### Computed volume per atom, density and density of states near the Fermi level for crystals that contain tin

Using VASP, I obtained the volume per atom, density and density of states near the Fermi level of 18 crystals that contain tin at the rev-vdW-DF2 level. These calculated values are listed in the table.

| crystal | structure | volume per atom (Å³) | density (g/cm³) | DOS within 0.2 eV of the Fermi level (states/eV per atom) |
|---|---|---|---|---|
| TaSn2Se4S2 | P3m1 | 23.8 | 6.184 | 0.297 |
| Sc2SnTe4 | R3m | 30.4 | 5.602 | 0.221 |
| GeSnC2 | R3m | 14.2 | 6.291 | 0.216 |
| VGeSnC | R3m | 17.9 | 5.897 | 0.594 |
| Mo2GeSnTe6 | R3 | 29.0 | 6.580 | 0.458 |
| MoSnSe2S2 | Cm | 21.7 | 5.561 | 0.364 |
| Ag2SnPbS5 | P3m1 | 21.1 | 6.153 | 0.596 |
| TaSn2S6 | P-3m1 | 21.7 | 5.199 | 0.243 |
| Ge2SnPb2C | P3m1 | 25.3 | 7.545 | 0.406 |
| Hg4SnTe4Se | R3m | 28.0 | 8.957 | 0.389 |
| Si3GeSnC3 | R3m | 14.2 | 4.560 | 0.240 |
| VPtSnSe6 | P3m1 | 22.5 | 6.868 | 0.367 |
| Si3Ge2Sn2C3 | R3m | 16.9 | 4.937 | 0.152 |
| TiSnTe2Se2 | P3m1 | 26.9 | 5.961 | 0.553 |
| InNiCuSn | Pmn2_1 | 17.5 | 8.459 | 0.387 |
| SiGe5Sn4 | Imm2 | 28.1 | 5.110 | 0.105 |
| Zr2Mo3Sn2C3 | P3m1 | 18.0 | 6.864 | 0.668 |
| HgSnTeS | Amm2 | 26.6 | 7.485 | 0.288 |

With volumes per atom of 28.0 Å³ and 28.1 Å³, Hg4SnTe4Se and SiGe5Sn4 are almost alike in this respect. Their densities, however, are distinctly different: 8.957 g/cm³ and 5.110 g/cm³. The densities and volumes per atom in the table do not vary together in any evident manner. The density in g/cm³ is 1.6605 times the ratio of the mean atomic mass, in u, to the volume per atom, in Å³. Averaged over the 5 crystals that contain tellurium, the volume per atom is 28.2 Å³. For the other crystals the mean is 20.2 Å³.